Table of mean nearest-neighbour distance and ionisation energy: films that contain oxygen

Calculated values of mean nearest-neighbour distance and ionisation energy are given below for 15 films that contain oxygen. All calculations used PBEsol and were run in VASP.

\begin{tabular}{lrrrr}
\hline
crystal & crystal structure & film & mean nearest-neighbour distance (Å) & ionisation energy (eV) \\
\hline
SrHfO3(100) & I4/mcm & 11.4 Å & 2.1092 & 6.10 \\
LaTaO4(010) & Cmc2\_1 & 22.0 Å & 2.0205 & 6.31 \\
LaSO(110) & Cmce & 5.4 Å & 2.1454 & 3.99 \\
Zn5Cd3Hg2O10(11-20) & – & 8 Å, Hg at the surface & 1.9730 & 6.13 \\
MgBeO2(11-20) & P3m1 & 7.5 Å & 1.6754 & 5.33 \\
MgGeO3(11-20) & R-3 & 5.0 Å & 1.8634 & 6.88 \\
AgReO4(001) & I4\_1/a & 11.3 Å & 1.8722 & 7.06 \\
MgO(001) & rock salt & 4.2 Å & 2.1057 & 5.32 \\
InCuO2(11-20) & P6\_3/mmc & 5.0 Å & 1.8808 & 4.65 \\
InAgO2(11-20) & R-3m & 8.2 Å & 2.0635 & 5.08 \\
Mg4ZnO5(010) & Immm & 8.4 Å & 2.0964 & 4.98 \\
KAgO2(010) & P2\_1/c & 3.7 Å & 2.1193 & 3.89 \\
WO3(100) & P4/ncc & 5.3 Å & 1.7712 & 8.37 \\
ScGaO3(001) & Pnma & 5.0 Å & 1.9290 & 6.60 \\
SnO2(110) & I4\_1/amd & 4.3 Å & 1.9813 & 6.42 \\
\hline
\end{tabular}

On the whole, crystals with a higher ionisation energy have a smaller mean nearest-neighbour distance. SrHfO3(100) and InCuO2(11-20) are an exception: the ionisation energy of SrHfO3(100) is higher (6.10 eV against 4.65 eV), but its mean nearest-neighbour distance of 2.1092 Å is larger than that of InCuO2(11-20) (1.8808 Å). Of the crystals listed, WO3(100) has the highest ionisation energy (8.37 eV) and KAgO2(010) the lowest (3.89 eV).